**Crystals that contain molybdenum and their calculated densities of states near the Fermi level**

The table below lists the densities of states near the Fermi level of 13 crystals that contain molybdenum, calculated at the PBE level with FLEUR. The crystal structures used in these calculations had previously been relaxed at the LDA level. The mean atomic mass is not a calculated result but follows directly from the chemical formula.

<table>
<tr><th>crystal</th><th>mean atomic mass (u)</th><th>DOS within 0.2 eV of the Fermi level (states/eV per atom)</th></tr>
<tr><td>Ti2Cu3Mo (P3m1)</td><td>64</td><td>0.953</td></tr>
<tr><td>VCo2MoP4 (P-6m2)</td><td>49</td><td>0.433</td></tr>
<tr><td>TaCuWMo3 (R3m)</td><td>119</td><td>0.702</td></tr>
<tr><td>TiTaNbMo3 (Cmm2)</td><td>102</td><td>0.894</td></tr>
<tr><td>NaMoC3 (cubic perovskite)</td><td>31</td><td>0.695</td></tr>
<tr><td>Hf2Mo2C3N (R3m)</td><td>75</td><td>0.335</td></tr>
<tr><td>AlCo2Mo (Heusler)</td><td>60</td><td>0.853</td></tr>
<tr><td>MoGeO4 (Cmmm)</td><td>39</td><td>0.423</td></tr>
<tr><td>WMo4 (I4/m)</td><td>114</td><td>0.563</td></tr>
<tr><td>Mn3PtIrMo3 (Pm)</td><td>105</td><td>1.170</td></tr>
<tr><td>NbW2Mo3 (C2/m)</td><td>125</td><td>0.478</td></tr>
<tr><td>HfMoCN (P3m1)</td><td>75</td><td>0.350</td></tr>
<tr><td>TiMo (C2/m)</td><td>72</td><td>1.348</td></tr>
</table>

Comparing the mean atomic mass with the density of states near the Fermi level, we find no clear trend in this table.

The present calculations say nothing about whether all of these crystals can be made, and some have so far been described only on paper.